## Calculated density and volume per atom of crystals of space group P1

Calculated with PBE in VASP, the density and volume per atom of 8 crystals of space group P1 are collected in the table below. The mean atomic mass is not a calculated result but follows from the formula.

| crystal | mean atomic mass (u) | density (g/cm³) | volume per atom (Å³) |
|---|---|---|---|
| AgSb7 | 120.02 | 6.5 | 30.4 |
| Ga2SnSe3 | 82.51 | 5.4 | 25.1 |
| Si4Cl | 29.56 | 2.1 | 23.4 |
| Mg3Cd2S5 | 45.80 | 4.0 | 19.2 |
| Si4C | 24.87 | 2.6 | 16.1 |
| Zr3AlN3 | 48.95 | 6.2 | 13.1 |
| VAl4N2 | 26.70 | 3.7 | 12.1 |
| C3N | 12.51 | 2.7 | 7.6 |

The mean atomic mass and the volume per atom tend to rise together: crystals with a higher mean atomic mass mostly show a larger volume per atom. With a mean atomic mass of 48.95 u, Zr3AlN3 exceeds Si4Cl (29.56 u) in this respect, yet the volume per atom of Zr3AlN3, 13.1 Å³, is smaller than that of Si4Cl, 23.4 Å³.